The table lists the shear modulus, volume per atom and minimum optical phonon frequency of 16 crystals of four elements, calculated with PET-MAD-S 1.6 in UPET 0.3.1.

| crystal | shear modulus (GPa) | volume per atom (Å³) | min. optical phonon at Γ (cm⁻¹) |
|---|---|---|---|
| CsGeI2F (P4/mmm) | 15 | 33.21 | -319 |
| Ti2VSiC2 (P6_3mc) | 125 | 11.47 | 96 |
| GaIn4Sb3N2 (Imm2) | 29 | 24.24 | 38 |
| In4SbAs2P (R3m) | 25 | 29.22 | 34 |
| CsTlIBr (P4/mmm) | 5 | 47.80 | -42 |
| Ti4VC2N3 (R3m) | 159 | 9.60 | 121 |
| Zr2HfMoF12 (R-3m) | 30 | 17.96 | 47 |
| Nb2MoCN2 (P3m1) | 191 | 10.82 | 161 |
| AlGa3In2P6 (P3m1) | 41 | 22.07 | 40 |
| AlGa2SbAs2 (Imm2) | 36 | 24.87 | 67 |
| Al3GaSb3P (Cm) | 31 | 26.90 | 51 |
| Al3Ga2InSb6 (Cm) | 26 | 30.17 | 40 |
| Ti2PtMoSi4 (Pm) | 55 | 14.88 | 89 |
| Ta2Si2Ge3C (Cmm2) | 15 | 16.56 | 38 |
| Sr2VGaO6 (P4/mmm) | 108 | 11.49 | -339 |
| ZrTiNb2N4 (C2/m) | 126 | 10.86 | 59 |

Where the shear modulus is higher, the volume per atom is usually smaller. The tendency does not hold for Al3GaSb3P and Ta2Si2Ge3C. With 31 GPa against 15 GPa, Al3GaSb3P leads in shear modulus, while its volume per atom of 26.90 Å³ is larger than the 16.56 Å³ of Ta2Si2Ge3C. Negative values in the phonon table denote imaginary frequencies. An imaginary frequency means the structure is not stable in this form.